Table of density and volume per atom for crystals of two elements

The table covers 9 crystals of two elements. Their density and volume per atom were obtained from calculations with PBE in the unnamed code. The column for mean atomic mass is derived from the formula alone.

| crystal | structure | density (g/cm³) | volume per atom (Å³) | mean atomic mass (u) |
|---|---|---|---|---|
| ZnH2 | F-43m | 4.72 | 7.90 | 22.5 |
| NiN2 | Pnnm | 5.78 | 8.30 | 28.9 |
| Ga6H | R3 | 5.84 | 17.04 | 59.9 |
| Si7N | P6_3mc | 2.54 | 17.24 | 26.3 |
| NiSi2 | P6/mmm | 3.09 | 20.60 | 38.3 |
| Sn2O | Pn-3m | 5.97 | 23.51 | 84.5 |
| PtSb2 | P4/nmm | 10.18 | 23.86 | 146.2 |
| La5N | F-43m | 6.10 | 32.13 | 118.1 |
| Mg3Se4 | P6/mmm | 1.78 | 51.79 | 55.5 |

In the table, Mg3Se4 has the lowest density, 1.78 g/cm³, and PtSb2 the highest, 10.18 g/cm³. Crystals with a higher density tend to have a higher mean atomic mass as well. ZnH2 has a higher density than Mg3Se4, 4.72 g/cm³ against 1.78 g/cm³, but a lower mean atomic mass, 22.5 u against 55.5 u. This runs against the trend. Despite heavier atoms, Mg3Se4 is less dense than ZnH2. The volume per atom accounts for this: 51.79 Å³ for Mg3Se4, 7.90 Å³ for ZnH2. Compared with measurement, PBE typically overestimates volumes slightly and underestimates densities slightly.